**Crystals of space group I4/mmm: elastic constant C11, lattice parameter a and Young's modulus**

For 10 crystals of space group I4/mmm, elastic constant C11, lattice parameter a and Young's modulus were calculated with HSE06 using the unnamed plane-wave code. The results are listed below.

| crystal | C11 (GPa) | a (Å) | Young's modulus (GPa) |
|---|---|---|---|
| AlCu2 | 143 | 3.0424 | 119 |
| Zr2N2O | 200 | 3.9987 | 119 |
| NbAl5Pt2 | 229 | 4.0769 | 181 |
| V2In | 266 | 3.1600 | 237 |
| V2Al | 287 | 3.0967 | 262 |
| V2Ga | 289 | 3.1010 | 259 |
| NbPt2 | 323 | 3.3854 | 234 |
| TaPt2 | 335 | 3.3767 | 233 |
| Mn2Al | 384 | 2.7821 | 349 |
| Ti3VC4 | 605 | 4.2513 | 538 |

In most pairs of crystals, the one with the higher elastic constant C11 also has the higher Young's modulus. Compare TaPt2 and V2Al: TaPt2 has the higher elastic constant C11 (335 GPa, 287 GPa), yet its Young's modulus of 233 GPa is lower than that of V2Al, 262 GPa. Replacing one element by the next heavier one in its group shifts elastic constant C11 without a steady trend: V2Al 287 GPa, V2Ga 289 GPa, V2In 266 GPa. At the top of the elastic constant C11 range is Ti3VC4 with 605 GPa. At the bottom is AlCu2 with 143 GPa.